# Crystals of space group P4mm that contain carbon: lattice parameter a and maximum zone-centre phonon frequency without LO shift

Here 12 crystals of space group P4mm that contain carbon are set side by side by their lattice parameter a and maximum zone-centre phonon frequency without LO shift. Every value was computed with MACE-MPA-0 using MACE.

\begin{tabular}{lrr}
\hline
crystal & a (Å) & max. phonon at Γ, no LO shift (cm⁻¹) \\
\hline
TiCr2WC2 & 3.0217 & 624 \\
ZrFeBC & 3.4043 & 870 \\
ScFeBC & 3.4152 & 1049 \\
LuFeBC & 3.5499 & 1053 \\
Mn3Zn2Cr3C2 & 3.8844 & 638 \\
Ti2HgC2 & 3.9435 & 565 \\
NaTi2PC & 3.9661 & 459 \\
KTi2PC & 4.0245 & 411 \\
CeB5C & 4.1064 & 1363 \\
GdB5C & 4.1151 & 1347 \\
YB5C & 4.1232 & 1332 \\
KIn2PC & 4.4316 & 280 \\
\hline
\end{tabular}

Comparing the maximum zone-centre phonon frequency without LO shift with the lattice parameter a reveals no obvious pattern among these crystals. Averaged over the 3 crystals that contain iron, the lattice parameter a comes to 3.4565 Å. The remaining crystals average 3.9574 Å. The lattice parameter a spans a range from 3.0217 Å for TiCr2WC2 up to 4.4316 Å for KIn2PC.